Listed here are 12 point defects in crystals that contain phosphorus together with their distance to the site's neighbours and change in volume per atom, each obtained from an r2SCAN calculation in VASP.

| crystal | crystal structure | defect | mean distance to neighbours (Å) | change in volume (%) |
|---|---|---|---|---|
| Nb3AsP2 | Imm2 | 25% Pb | 2.75 | 2.4 |
| P3N5 | Imm2 | Ge-doped, cell of 32 atoms | 1.79 | 2.0 |
| TiCrP | P-62m | 11.1% As | 2.37 | 1.3 |
| ZrRuP | P-62m | 16.7% As | 2.69 | 1.3 |
| Al4AsP3 | R3m | Ge-doped, cell of 32 atoms | 2.46 | 1.0 |
| MoPO5 | P4/n | 5% N | 1.66 | 0.8 |
| B6PN5 | R3 | C-doped, cell of 48 atoms | 1.62 | 0.3 |
| GaP | zinc blende | Al-doped, cell of 32 atoms | 2.36 | 0.1 |
| Ga2In2As3P | R3m | 16.7% Ge | 2.61 | 0.0 |
| B5As2P3 | Imm2 | 6.67% S | 2.02 | 0.0 |
| AlIn4As3P2 | R3m | 8.33% Cd | 2.58 | -0.3 |
| In3SbAsP | Pm | 16.7% Cd | 2.64 | -0.9 |

At 2.4 %, the change in volume per atom of Nb3AsP2 with 25% Pb is the largest listed here. The smallest value, -0.9 %, is that of In3SbAsP with 16.7% Cd. For the crystals listed, the change in volume per atom and the distance to the site's neighbours appear to be unrelated in any clear way. Among the 3 crystals that contain indium, the change in volume per atom averages -0.4 %, while the others average 1.0 %.